Calculated magnetocrystalline anisotropy energy, volume per atom and density of crystals of two elements

The following table summarises the magnetocrystalline anisotropy energy, volume per atom and density of 8 crystals of two elements, each calculated with PBEsol as implemented in VASP.

| crystal | structure | magnetic anisotropy, positive for an easy axis (meV/atom) | volume per atom (Å³) | density (g/cm³) |
|---|---|---|---|---|
| Mn3Al | Cu3Au type | 0.000 | 11.59 | 6.87 |
| Mn3Si | P6_3/mmc | -0.134 | 10.93 | 7.32 |
| GaFe3 | P6_3/mmc | -0.157 | 11.55 | 8.53 |
| Mn3Sn | P6_3/mmc | -0.079 | 13.25 | 8.89 |
| TaFe3 | Cu3Au type | 0.000 | 11.93 | 12.13 |
| FePt | P4/mmm | 1.469 | 13.32 | 15.65 |
| FePt3 | P4/mmm | 0.099 | 14.29 | 18.62 |
| CoPt3 | Cu3Au type | 0.000 | 14.03 | 19.07 |

Looking down the table, one sees that the magnetocrystalline anisotropy energy mostly follows the volume per atom: crystals with a larger volume per atom usually have a higher magnetocrystalline anisotropy energy. A comparison of Mn3Sn with Mn3Al runs against this tendency: Mn3Sn has a larger volume per atom (13.25 Å³ against 11.59 Å³), and yet its magnetocrystalline anisotropy energy, -0.079 meV/atom, is lower than the 0.000 meV/atom of Mn3Al. The volume per atom hardly distinguishes Mn3Sn (13.25 Å³) from FePt (13.32 Å³), but the magnetocrystalline anisotropy energy does: -0.079 meV/atom against 1.469 meV/atom. Of all entries, FePt shows the highest magnetocrystalline anisotropy energy, at 1.469 meV/atom, while GaFe3 shows the lowest magnetocrystalline anisotropy energy, at -0.157 meV/atom. The mean magnetocrystalline anisotropy energy is 0.523 meV/atom for the 3 crystals that contain platinum and -0.074 meV/atom for all other entries.